Longitudinal speed of sound, density, maximum zone-centre phonon frequency without LO shift and volume per atom of crystals that contain arsenic

Below are the longitudinal speed of sound, density, maximum zone-centre phonon frequency without LO shift and volume per atom of 6 crystals that contain arsenic. None of these numbers are measured. They come from vdW-DF-cx calculations done in SIESTA 5.4.2.

| crystal | structure | longitudinal speed of sound (km/s) | density (g/cm³) | max. phonon at Γ, no LO shift (cm⁻¹) | volume per atom (Å³) |
|---|---|---|---|---|---|
| RbSr3AsSe2 | P4/mmm | 3.899 | 3.841 | 190 | 35.9 |
| InAs | zinc blende | 4.013 | 5.415 | 210 | 29.1 |
| ScPdAs | half-Heusler | 4.948 | 6.641 | 227 | 18.9 |
| GaAs | zinc blende | 4.825 | 5.086 | 262 | 23.6 |
| NaLi2As | Heusler | 4.746 | 2.730 | 328 | 17.0 |
| Al2SbAs | P-4m2 | 5.108 | 3.928 | 358 | 26.5 |

The longitudinal speed of sound is highest for Al2SbAs, with 5.108 km/s, and lowest for RbSr3AsSe2, with 3.899 km/s. In most cases, a crystal whose maximum zone-centre phonon frequency without LO shift is higher also has a longitudinal speed of sound that is higher. The trend does not hold everywhere. NaLi2As has a higher maximum zone-centre phonon frequency without LO shift than ScPdAs (328 cm⁻¹ vs. 227 cm⁻¹), and still its longitudinal speed of sound (4.746 km/s) is lower than that of ScPdAs (4.948 km/s).